**Computed band gaps for crystals of space group P3m1 that contain nitrogen**

We calculated the band gaps of 13 crystals of space group P3m1 that contain nitrogen. The method was r2SCAN. The calculations ran in GPAW 26.7.0. The atomic positions and cells had already been relaxed with PBEsol. Note the difference between the columns. The mean atomic mass follows from the formula, not from the calculations.

```
crystal      band gap (eV)  mean atomic mass (u)
AlBN2                  4.8                  16.5
Al4GaBN6               4.1                  22.7
Al2GaBN4               4.0                  23.8
AlGa5N6                2.8                  38.3
YAl4BN6                2.4                  24.3
ScAlGaN3               1.8                  30.6
LuCuIN                 1.6                  94.9
AlGa4InN6              1.4                  42.1
NbW3CN3                0.0                  87.3
AlGaAsN                0.0                  46.4
Al3Ga3As2N4            0.0                  41.3
Ga3As2N                0.0                  62.2
Co2NCl                 0.0                  41.8
```

Group the crystals by whether they contain boron. There are 4 that do, with a mean band gap of 3.8 eV. The others have a mean band gap of 0.8 eV. As a rule, a higher mean atomic mass goes with a smaller band gap in this table. An exception is LuCuIN. Its mean atomic mass of 94.9 u is higher than the 41.3 u of Al3Ga3As2N4. Its band gap of 1.6 eV is larger than the 0.0 eV of Al3Ga3As2N4.

Not every crystal here has been made. These calculations cannot tell which ones can be. Some are known only from calculations.